## Table of basal-plane lattice thermal conductivity at 300 K, shear modulus and elastic constant C12 for crystals that contain phosphorus

This table holds basal-plane lattice thermal conductivity at 300 K, shear modulus and elastic constant C12 for 9 crystals that contain phosphorus, each obtained from PET-OMat-S calculations run in UPET.

```
crystal	structure	basal-plane lattice thermal conductivity at 300 K (W/(m K))	shear modulus (GPa)	C12 (GPa)
Al2AsP	P-4m2	57.7	42.6	28.2
GaInP2	P3m1	41.3	37.3	45.4
In3AsP2	P-4m2	30.6	29.3	21.7
Al3Sb2P	I-4m2	25.4	32.5	22.4
Al7Sb2As2P3	R3m	23.4	36.0	38.0
LiBeP	P4/nmm	10.2	45.6	2.9
CsMg4P3	P4/mmm	4.2	18.6	16.0
Mg3P2	P-3m1	2.3	26.4	52.0
CsCd4P3	P4/mmm	1.1	14.5	13.9
```

The basal-plane lattice thermal conductivity at 300 K and the shear modulus tend to increase together across the table. Compare In3AsP2 with LiBeP: basal-plane lattice thermal conductivity at 300 K 30.6 W/(m K) and 10.2 W/(m K), shear modulus 29.3 GPa and 45.6 GPa. Here the higher basal-plane lattice thermal conductivity at 300 K comes with the lower shear modulus. Averaged over the 3 crystals that contain arsenic, the basal-plane lattice thermal conductivity at 300 K is 37.2 W/(m K). The remaining entries average 14.1 W/(m K). Al2AsP has the highest basal-plane lattice thermal conductivity at 300 K in the table, 57.7 W/(m K), and CsCd4P3 the lowest, 1.1 W/(m K).